**Calculated shear modulus, bulk modulus and formation energy of crystals of space group Imm2**

The data set covers 8 crystals of space group Imm2. For each of them the shear modulus, bulk modulus and formation energy were calculated in UPET with PET-MAD-S 1.6, and the results are listed in the table.

| crystal | shear modulus (GPa) | bulk modulus (GPa) | formation energy (eV/atom) |
|---|---|---|---|
| GeSn4C | 23.9 | 60.1 | 0.5080 |
| In3AsPN | 33.6 | 78.7 | -0.1513 |
| Ga3AsPN | 57.8 | 97.4 | -0.3033 |
| AlIn2SbAs2 | 25.8 | 54.2 | -0.3487 |
| Ca2MgZnPd | 19.4 | 42.3 | -0.4531 |
| Al3AsPN | 60.0 | 101.2 | -0.6912 |
| Nb2CS | 129.2 | 195.0 | -0.7961 |
| Ti2MoCN2 | 131.4 | 266.0 | -1.2352 |

The shear modulus ranges from 19.4 GPa for Ca2MgZnPd up to 131.4 GPa for Ti2MoCN2. The bulk moduli and shear moduli in the table broadly rise together, so that a crystal with a higher bulk modulus usually also has a higher shear modulus.

One departure from this trend is GeSn4C: its bulk modulus of 60.1 GPa is higher than that of AlIn2SbAs2 (54.2 GPa), yet its shear modulus, 23.9 GPa, is lower than the 25.8 GPa of AlIn2SbAs2. The shear modulus decreases throughout the series Al3AsPN 60.0 GPa, Ga3AsPN 57.8 GPa, In3AsPN 33.6 GPa, in which only one element changes, going down its group. The 3 crystals that contain carbon have a mean shear modulus of 94.8 GPa, compared with 39.3 GPa for the rest. Not every crystal here is known to be makeable, since calculations of this kind do not settle that question, and some exist only on paper.